We calculated the static permittivity and transverse speed of sound of 6 crystals of space group Pc with PBEsol, using VASP, and list them in the following table.

| crystal | static relative permittivity | transverse speed of sound (km/s) |
|---|---|---|
| SnSiO4 | 5 | 2.0 |
| Mg2SiGeN4 | 9 | 5.0 |
| ZrGeO4 | 17 | 3.8 |
| LuTaO4 | 21 | 2.7 |
| ScTaO4 | 22 | 3.6 |
| TaSbO4 | 34 | 2.6 |

The highest transverse speed of sound in the table belongs to Mg2SiGeN4 (5.0 km/s), the lowest transverse speed of sound to SnSiO4 (2.0 km/s). No clear trend connects static permittivity with transverse speed of sound in this set.